This covers 16 films that contain gallium. For each one the table gives ionisation energy and band gap, calculated with r2SCAN in VASP 6.6.1. All crystal structures come from an earlier relaxation with PBEsol.

| crystal | crystal structure | film | ionisation energy (eV) | band gap (eV) |
|---|---|---|---|---|
| AlGaInN3(001) | P2_1 | 14.7 Å | 6.3 | 2.050 |
| GaInAsP(11-20) | R3m | 8.1 Å | 5.3 | 1.474 |
| GaAgSe2(110) | I-42d | 8.4 Å | 5.9 | 1.758 |
| AlGa2In2P5(11-20) | R3m | 6.0 Å | 5.6 | 0.759 |
| AlGaIn3P5(010) | Imm2 | 4.0 Å | 5.6 | 1.949 |
| Al4GaSb5(11-20) | R3m | 8.7 Å | 5.0 | 0.878 |
| Ga4InP5(11-20) | R3m | 3.9 Å | 5.8 | 2.094 |
| Al3GaS6(010) | Cm | 3.6 Å | 5.8 | 2.069 |
| GaInSbAs(11-20) | P3m1 | 4.3 Å | 5.4 | 1.642 |
| GaPO4(100) | I-4 | 4.9 Å | 8.6 | 3.601 |
| Al3GaSb3P(010) | Cm | 10.6 Å | 5.1 | 0.748 |
| GaInSbP(11-20) | P3m1 | 6.3 Å | 5.1 | 0.431 |
| GaIn2As3(010) | Cc | 6.3 Å | 5.2 | 0.527 |
| LiGaS2(110) | Pna2_1 | 10.1 Å | 5.5 | 2.260 |
| Al2GaIn3As3P3(010) | Cm | 6.1 Å | 5.4 | 0.708 |
| Ga2SbAs(11-20) | R3m | 6.3 Å | 4.9 | 0.162 |

For ionisation energy, GaPO4(100) is at the top with 8.6 eV. Ga2SbAs(11-20) is at the bottom with 4.9 eV. Crystals with a higher ionisation energy mostly have a larger band gap as well. It's a tendency, not a rule.

It doesn't hold for every pair. GaAgSe2(110) has an ionisation energy of 5.9 eV and LiGaS2(110) one of 5.5 eV. Still, the band gap of GaAgSe2(110) (1.758 eV) is smaller than that of LiGaS2(110) (2.260 eV). Likewise for AlGa2In2P5(11-20) and GaInSbAs(11-20). For AlGa2In2P5(11-20) the ionisation energy is 5.6 eV, for GaInSbAs(11-20) it is 5.4 eV. So AlGa2In2P5(11-20) has the higher ionisation energy. But the band gap of AlGa2In2P5(11-20) (0.759 eV) is smaller than that of GaInSbAs(11-20) (1.642 eV).